Below you will find 15 crystals of space group Fd-3m. Their net spin moment per atom and formation energy were computed with PBE in VASP.

\begin{tabular}{lrr}
\hline
crystal & net moment per atom (μB) & formation energy (eV/atom) \\
\hline
NiIr & 0.5 & 0.033 \\
Cr4Fe2C & 0.3 & 0.042 \\
V3O4 & 0.3 & -2.065 \\
Nb4Co2C & 0.3 & -0.277 \\
V3FeCo2C & 0.2 & -0.256 \\
Cr3Fe3C & 0.2 & 0.065 \\
V6Ni7Si2 & 0.1 & -0.160 \\
Ta4Ni2B & 0.0 & -0.308 \\
Ni3Mo3C & 0.0 & -0.074 \\
Nb4Ni2C & 0.0 & -0.348 \\
V3Al2NiB & 0.0 & -0.426 \\
Ni2Mo3Si & 0.0 & -0.239 \\
Mg8Ni4B & 0.0 & -0.201 \\
Cr6Co6B & 0.0 & 0.117 \\
Zr3HfCo2 & 0.0 & -0.227 \\
\hline
\end{tabular}

Sorting by formation energy does not bring any clear order into net spin moment per atom for this set. The highest formation energy in the table belongs to Cr6Co6B (0.117 eV/atom). The lowest formation energy belongs to V3O4 (-2.065 eV/atom). Averaged over the 4 crystals that contain vanadium, the formation energy is -0.727 eV/atom, compared with -0.129 eV/atom for the rest.